Below are the lattice parameter a and band gap of 6 crystals of space group P4/nmm that contain bismuth. All values were calculated with optB88-vdW in SIESTA.

| crystal | a (Å) | band gap (eV) |
|---|---|---|
| LiMgBi | 4.40 | 0.0 |
| CaMgBiF | 4.39 | 0.8 |
| BiIO | 4.07 | 1.3 |
| CaCdBiF | 4.37 | 0.3 |
| CaHgBiF | 4.43 | 0.0 |
| CaZnBiF | 4.23 | 0.3 |

CaHgBiF had the largest lattice parameter a, 4.43 Å, and BiIO the smallest, 4.07 Å. Where the band gap was larger, the lattice parameter a was usually smaller. One exception was CaMgBiF: its band gap was larger than that of CaZnBiF (0.8 eV against 0.3 eV), yet its lattice parameter a was larger (4.39 Å against 4.23 Å).